# Crystals that contain sulfur and their minimum direct gap and density

I ran 16 crystals that contain sulfur through VASP at the SOGGA level. The table gives their minimum direct gap and density. The mean atomic mass follows from the formula alone. The calculations don't give it.

| crystal | structure | minimum direct gap (eV) | mean atomic mass (u) | density (g/cm³) |
|---|---|---|---|---|
| Zn3BeSeS3 | R3m | 2.35 | 47.54 | 4.286 |
| Zn2BeSeS2 | I-4m2 | 2.35 | 47.14 | 4.290 |
| MgZn3SeS3 | R3m | 2.00 | 49.45 | 3.984 |
| MgZn2SeS2 | I-4m2 | 1.95 | 49.69 | 3.898 |
| Zn3CdSeS3 | R3m | 1.47 | 60.46 | 4.763 |
| Zn3Se2S | P3m1 | 1.39 | 64.36 | 5.062 |
| Zn2CdSeS2 | I-4m2 | 1.29 | 64.38 | 4.900 |
| Al4SeC2S | I-4 | 1.25 | 30.37 | 3.213 |
| Zn3HgSeS3 | R3m | 1.02 | 71.49 | 5.601 |
| Cd3Se2S | P3m1 | 0.61 | 87.87 | 5.449 |
| Cu2HgSiS4 | Pmn2_1 | 0.57 | 60.50 | 5.412 |
| PtS | P4_2/mmc | 0.51 | 113.57 | 10.426 |
| In4SeC2S | I-4 | 0.51 | 74.29 | 5.912 |
| Ba2Ca2BiSbS | I4mm | 0.38 | 102.52 | 4.952 |
| Ba2Ca2BiAsS | I4mm | 0.33 | 95.83 | 4.838 |
| Ba2Ca2BiPS | I4mm | 0.26 | 89.55 | 4.612 |

There is a rough trend. A higher mean atomic mass mostly comes with a higher density. The trend breaks for Ba2Ca2BiPS and Cu2HgSiS4. Their mean atomic masses are 89.55 u and 60.50 u, their densities 4.612 g/cm³ and 5.412 g/cm³. So Ba2Ca2BiPS has the higher mean atomic mass but a lower density. Each atom in Ba2Ca2BiPS takes up 32.2 Å³, in Cu2HgSiS4 only 18.6 Å³. So Ba2Ca2BiPS is less dense, although its atoms are heavier. There is a further exception in Ba2Ca2BiSbS and Zn3HgSeS3. Ba2Ca2BiSbS has the higher mean atomic mass (102.52 u against 71.49 u), but its density of 4.952 g/cm³ is lower than the 5.601 g/cm³ of Zn3HgSeS3. Volume per atom explains why Ba2Ca2BiSbS is the less dense one. It is 34.4 Å³ for Ba2Ca2BiSbS and 21.2 Å³ for Zn3HgSeS3. This outweighs the heavier atoms of Ba2Ca2BiSbS. Of these crystals, 11 contain selenium. Their mean density is 4.669 g/cm³, against 6.048 g/cm³ for the rest. Of all these crystals, PtS has the highest density and Al4SeC2S the lowest. The values are 10.426 g/cm³ and 3.213 g/cm³.